Shown below are 11 point defects in crystals that contain titanium with their distance to the site's neighbours and change in volume per atom. All values were calculated with PBE using the unnamed plane-wave code.

| crystal | crystal structure | defect | mean distance to neighbours (Å) | change in volume (%) |
|---|---|---|---|---|
| HfTi4N5 | R-3m | Zr-doped, cell of 40 atoms | 2.244 | 0.11 |
| Ti4Mo4C5 | Cm | Mg-doped, cell of 26 atoms | 2.286 | 0.84 |
| LiTi2Ag | P4mm | 12.5% Hf | 2.990 | 1.81 |
| Ti3O | P-31c | F-doped, cell of 48 atoms | 2.211 | 0.48 |
| TiNbInC | P-6m2 | N-doped, cell of 32 atoms | 2.154 | -0.42 |
| TiH2 | fluorite | Nb-doped, cell of 24 atoms | 1.951 | 1.33 |
| TiW7 | P2/m | Zr-doped, cell of 32 atoms | 2.800 | 0.92 |
| Ti | Cmmm | 4.17% Hf, +3% biaxial strain in the (10-10) plane | 3.048 | 0.68 |
| TiSn3O8 | C222 | 11.1% Sb | 2.074 | 0.94 |
| TiCoO3 | R-3 | Hf-doped, cell of 40 atoms | 2.093 | 1.67 |
| TiSiC2 | R3m | As-doped, cell of 48 atoms | 2.417 | 2.46 |

Among these crystals, the change in volume per atom is largest for As-doped TiSiC2 and smallest for N-doped TiNbInC, at 2.46 % and -0.42 % respectively. Knowing the distance to the site's neighbours of a crystal in this table says little about its change in volume per atom.